**Data set of films that contain scandium with minimum direct gap and surface energy**

Each row holds one of 8 films that contain scandium, together with its minimum direct gap and surface energy. The values come from PBEsol calculations run in ABINIT 10.8.3.

| crystal | crystal structure | film | minimum direct gap (eV) | surface energy (J/m²) |
|---|---|---|---|---|
| Sc2GeTe3Se(010) | Imm2 | 8.7 Å | 0.662 | 0.390 |
| Sc2GeS4(100) | I-4m2 | 7.8 Å | 1.083 | 0.441 |
| ScGaO3(100) | C2/m | 12.5 Å | 3.557 | 0.614 |
| Sc2TeSeO(11-20) | R3m | 5.5 Å | 1.418 | 0.628 |
| YSc2In2N5(010) | Immm | 4.7 Å | 1.478 | 0.969 |
| Sc2O3(100) | C2/m | 10.8 Å | 3.486 | 1.215 |
| ScAuSn(110) | half-Heusler | 4.5 Å | 0.333 | 1.317 |
| ScN(11-20) | P6_3/mmc | 5.5 Å | 1.046 | 1.555 |

At the top end of the minimum direct gap range stands ScGaO3(100) with 3.557 eV. The bottom end is ScAuSn(110) with 0.333 eV. No clear connection between minimum direct gap and surface energy can be seen in these data. Of the entries, 3 contain oxygen. Their mean minimum direct gap is 2.820 eV, while the remaining crystals average 0.920 eV.